# Calculated mean nearest-neighbour distance, band gap and density of crystals that contain selenium

For 9 crystals that contain selenium, the table gives the mean nearest-neighbour distance, band gap and density as calculated with PBE+D3(BJ) in CP2K.

| crystal | mean nearest-neighbour distance (Å) | band gap (eV) | density (g/cm³) |
|---|---|---|---|
| In2CdSe4 (I-4m2) | 2.7029 | 0.00 | 6.140 |
| ZnSe (rock salt) | 2.6531 | 0.00 | 6.417 |
| InAgSe2 (I-42d) | 2.6239 | 0.00 | 5.673 |
| AgAuSe (Fddd) | 2.5684 | 0.00 | 9.497 |
| ZnCd2Se3 (I-4m2) | 2.5673 | 0.68 | 5.438 |
| In4SeS3 (Pm) | 2.5635 | 0.59 | 5.463 |
| CuSe (P4/nmm) | 2.4355 | 0.00 | 6.446 |
| Al2SeS2 (P-3m1) | 2.2670 | 0.41 | 3.004 |
| Na2In2SeO3 (Imm2) | 2.2565 | 0.27 | 5.052 |

- The highest density belongs to AgAuSe (9.497 g/cm³), the lowest density to Al2SeS2 (3.004 g/cm³).
- The band gap tends to fall as the density rises.
- An exception: ZnCd2Se3, with a higher density than Al2SeS2 (5.438 g/cm³ against 3.004 g/cm³), has a band gap of 0.68 eV, which is larger than the 0.41 eV of Al2SeS2.